Here we list 7 point defects in crystals that contain silicon together with their outward shift of the neighbours, maximum gap near the Fermi level and maximum shift of a host atom. The values are results of PBE calculations that we run in VASP.

```
crystal    crystal structure                                             defect  mean outward shift of neighbours (Å)  max. gap near the Fermi level (eV)  max. shift of a host atom (Å)
Si2GeN4                   Cc                 N-on-Ge antisite, cell of 28 atoms                                 -0.07                               0.688                            0.3
TiSiC2                  P3m1   C-on-Si antisite (site 1 of 2), cell of 32 atoms                                 -0.20                               0.952                            0.2
Al2SiO5                 Pnnm         Al vacancy (6-fold site), cell of 31 atoms                                  0.25                               4.201                            0.4
Si5Sn                   P31m                Si-on-Sn antisite, cell of 36 atoms                                 -0.17                               0.335                            0.2
Hf2SiSnO8              I-4m2  Sn-on-Hf antisite (8-fold site), cell of 24 atoms                                  0.02                               2.433                            0.1
SiGeO4                  Cmmm                Ge-on-Si antisite, cell of 24 atoms                                  0.07                               2.602                            0.1
SiS2                   I-42d                 S-on-Si antisite, cell of 24 atoms                                  0.13                               1.003                            0.5
```

In most cases, a larger outward shift of the neighbours goes together with a larger maximum gap near the Fermi level. One departure is seen for the N-on-Ge antisite in Si2GeN4, whose outward shift of the neighbours of -0.07 Å is larger than the -0.20 Å of the C-on-Si antisite in TiSiC2, while its maximum gap near the Fermi level of 0.688 eV is smaller than the 0.952 eV of the C-on-Si antisite in TiSiC2. The 3 crystals that contain oxygen have a mean maximum gap near the Fermi level of 3.079 eV, the others one of 0.744 eV. The Al vacancy in Al2SiO5 shows the largest maximum gap near the Fermi level in the table, at 4.201 eV, while the Si-on-Sn antisite in Si5Sn has the smallest, at 0.335 eV.